Net spin moment per atom and surface energy calculated for films with (100) faces

The net spin moment per atom and surface energy shown here were obtained from PBE calculations in Quantum ESPRESSO for 8 films with (100) faces.

<table>
<tr><th>crystal</th><th>crystal structure</th><th>film</th><th>net moment per atom (μB)</th><th>surface energy (J/m²)</th></tr>
<tr><td>AlFeF5(100)</td><td>Immm</td><td>3.6 Å</td><td>0.6</td><td>0.396</td></tr>
<tr><td>KMnP(100)</td><td>P4/nmm</td><td>5.7 Å</td><td>0.8</td><td>0.652</td></tr>
<tr><td>LaMnFeGe2(100)</td><td>I-4m2</td><td>6.2 Å</td><td>0.9</td><td>1.396</td></tr>
<tr><td>CaMnSi(100)</td><td>P4/nmm</td><td>3.9 Å</td><td>1.1</td><td>1.152</td></tr>
<tr><td>Co6Pd(100)</td><td>C2/m</td><td>8.4 Å</td><td>1.6</td><td>2.115</td></tr>
<tr><td>FeNi(100)</td><td>C2/m</td><td>12.3 Å</td><td>1.7</td><td>2.059</td></tr>
<tr><td>FeCoPd(100)</td><td>I4mm</td><td>5.8 Å</td><td>1.8</td><td>1.623</td></tr>
<tr><td>Fe5Ni(100)</td><td>Cmmm</td><td>4.0 Å</td><td>2.5</td><td>2.197</td></tr>
</table>

When the crystals were compared, those with a larger net spin moment per atom mostly also had a higher surface energy. The trend was broken by FeCoPd(100) and Co6Pd(100): although the net spin moment per atom of FeCoPd(100) (1.8 μB) was larger than that of Co6Pd(100) (1.6 μB), its surface energy (1.623 J/m²) was lower than that of Co6Pd(100) (2.115 J/m²). The mean surface energy was 1.067 J/m² for the 3 crystals that contain manganese and 1.678 J/m² for the remaining ones. Fe5Ni(100) came out with the highest surface energy, 2.197 J/m², and AlFeF5(100) with the lowest surface energy, 0.396 J/m².